For 8 crystals that contain molybdenum I computed the c-axis product of resistivity and mean free path, volume per atom and basal-plane phonon-limited resistivity at 300 K with PBEsol in the unnamed code. The table gives the results.

```
crystal          c-axis product of resistivity and mean free path (×10⁻¹⁶ Ω m²)  volume per atom (Å³)  basal-plane phonon-limited resistivity at 300 K (μΩ cm)
TaNbMo (I4mm)                                                              9.15                16.723                                                      8.2
NbWMo (I4mm)                                                               9.90                16.094                                                      3.6
W3Mo2 (I4/mmm)                                                             7.54                15.544                                                      5.7
TiCuMo (P4/nmm)                                                           15.13                14.186                                                     10.8
Mo2BAs (P-6m2)                                                            12.10                13.245                                                     23.8
WMoC (R3m)                                                                11.45                12.186                                                     10.7
TiMoN (P3m1)                                                              10.70                11.948                                                     16.9
WMoC2 (P-6m2)                                                             22.65                10.221                                                      8.6
```

Most crystals with a larger volume per atom have a smaller c-axis product of resistivity and mean free path. This does not hold for TiCuMo and TiMoN. With 14.186 Å³ against 11.948 Å³, TiCuMo has the larger volume per atom, yet its c-axis product of resistivity and mean free path is larger: 15.13 ×10⁻¹⁶ Ω m² against 10.70 ×10⁻¹⁶ Ω m².